### Volume per atom and density for a set of crystals of three elements

We calculated the volume per atom and density of 15 crystals of three elements with PET-MAD-S 1.6, using UPET 0.3.1, and collected the results in the table below. The mean atomic mass in the table comes straight from the formula, not from the calculations.

```
crystal,mean atomic mass (u),volume per atom (Å³),density (g/cm³)
Ge3SnSe8 (P-4),81,28.94,4.631
ZnCdSe2 (P3m1),84,25.70,5.423
Ga2AsN (P3m1),57,16.70,5.678
TaNbGe4 (P2),94,16.03,9.741
Al4CuAu (Cmme),61,15.96,6.388
AlNi4As3 (P-6m2),61,13.88,7.274
Zr4C3N (Pm-3m),52,12.87,6.694
Lu2Si2O7 (C2/m),47,12.50,6.256
Ni3PtSi4 (R3),60,12.06,8.325
HfTiO4 (Pmmm),48,11.53,6.967
Zr3HfO8 (P-4m2),48,11.26,7.132
Nb2VN3 (R32),46,10.20,7.565
TiMoN2 (C2/m),43,9.92,7.192
MgAl2O4 (spinel),20,9.41,3.587
WSiO4 (Cmmm),46,9.30,8.212
```

Of all the crystals listed, Ge3SnSe8 has the largest volume per atom at 28.94 Å³, while WSiO4 has the smallest at 9.30 Å³. Broadly speaking, the crystals whose volume per atom is larger are also the ones whose mean atomic mass is higher. The trend does not hold for Ga2AsN and AlNi4As3. The volume per atom is 16.70 Å³ for Ga2AsN and 13.88 Å³ for AlNi4As3, while the mean atomic mass is 57 u for Ga2AsN, which is lower than the 61 u of AlNi4As3. A further exception shows up for Ge3SnSe8 and TaNbGe4. With 28.94 Å³ against 16.03 Å³, Ge3SnSe8 has the larger volume per atom of the two, while its mean atomic mass (81 u) is lower than that of TaNbGe4 (94 u).